Minimum optical phonon frequencies of crystals that contain gold

Calculations with EAM, run in LAMMPS 22 Jul 2025, supplied the minimum optical phonon frequencies of the 11 crystals that contain gold collected in the table below. One column stands apart: the mean atomic mass is read off the formula, not obtained from the calculations.

```
crystal              min. optical phonon at Γ (cm⁻¹)  mean atomic mass (u)
AlCu2Au (Heusler)                             145.05                  87.8
FeCoAuPd (Pmmm)                               108.36                 104.5
Ni7Au (P4/mmm)                                102.78                  76.0
AgAu (P4/mmm)                                  98.15                 152.4
AuPd2 (Immm)                                   89.30                 136.6
CoAu3 (Cu3Au type)                             84.75                 162.5
CoAgAu2 (Pmm2)                                 65.90                 140.2
Au6PdPt (P4/mmm)                               58.53                 185.4
Au7Pd (Cmmm)                                   49.77                 185.7
Au2Pb (cubic Laves)                            45.71                 200.4
Ni3Au5 (P4mm)                                  40.87                 145.1
```

The minimum optical phonon frequency spans a range from 40.87 cm⁻¹ for Ni3Au5 up to 145.05 cm⁻¹ for AlCu2Au. In most cases, the crystals with the higher mean atomic mass turn out to be the ones with the lower minimum optical phonon frequency. Not every crystal follows suit. Although Au6PdPt exceeds Ni3Au5 in mean atomic mass, with 185.4 u against 145.1 u, its minimum optical phonon frequency of 58.53 cm⁻¹ is higher than that of Ni3Au5, which is 40.87 cm⁻¹.